## Calculated band gap and volume per atom, crystals of space group C2

We calculate band gap and volume per atom for 14 crystals of space group C2 with PBE, running CP2K, and list the results below. Unlike the other columns, the mean atomic mass is read off the formula rather than computed.

```json
[
  {"crystal": "Zr2HfO6", "mean atomic mass (u)": 51, "band gap (eV)": 4.60, "volume per atom (Å³)": 25.35},
  {"crystal": "CsCrP2Se7", "mean atomic mass (u)": 73, "band gap (eV)": 0.85, "volume per atom (Å³)": 32.28},
  {"crystal": "LaScSi2O7", "mean atomic mass (u)": 32, "band gap (eV)": 4.53, "volume per atom (Å³)": 13.06},
  {"crystal": "TiNiSi2Ge2", "mean atomic mass (u)": 51, "band gap (eV)": 0.00, "volume per atom (Å³)": 15.00},
  {"crystal": "AuAsP2O7", "mean atomic mass (u)": 41, "band gap (eV)": 2.01, "volume per atom (Å³)": 13.52},
  {"crystal": "ZrNiSi2Ge2", "mean atomic mass (u)": 59, "band gap (eV)": 0.00, "volume per atom (Å³)": 16.21},
  {"crystal": "CdHg2Te3", "mean atomic mass (u)": 149, "band gap (eV)": 0.60, "volume per atom (Å³)": 33.88},
  {"crystal": "Li4YTaO6", "mean atomic mass (u)": 33, "band gap (eV)": 4.08, "volume per atom (Å³)": 10.48},
  {"crystal": "ZnCdHg4Te6", "mean atomic mass (u)": 145, "band gap (eV)": 0.62, "volume per atom (Å³)": 33.00},
  {"crystal": "HfNiSi2Ge2", "mean atomic mass (u)": 73, "band gap (eV)": 0.00, "volume per atom (Å³)": 16.02},
  {"crystal": "YScSi2O7", "mean atomic mass (u)": 27, "band gap (eV)": 4.63, "volume per atom (Å³)": 12.42},
  {"crystal": "ZrRuSi2Ge2", "mean atomic mass (u)": 66, "band gap (eV)": 0.00, "volume per atom (Å³)": 15.80},
  {"crystal": "TiWSi2Ge2", "mean atomic mass (u)": 72, "band gap (eV)": 0.00, "volume per atom (Å³)": 15.02},
  {"crystal": "Al8Cu3Rh", "mean atomic mass (u)": 42, "band gap (eV)": 0.00, "volume per atom (Å³)": 15.17}
]
```

The volume per atom and the mean atomic mass tend to rise together here: a larger volume per atom usually comes with a higher mean atomic mass. Compare Zr2HfO6 with TiWSi2Ge2: the volume per atom of Zr2HfO6 is larger (25.35 Å³ against 15.02 Å³), and still its mean atomic mass is lower, at 51 u against 72 u.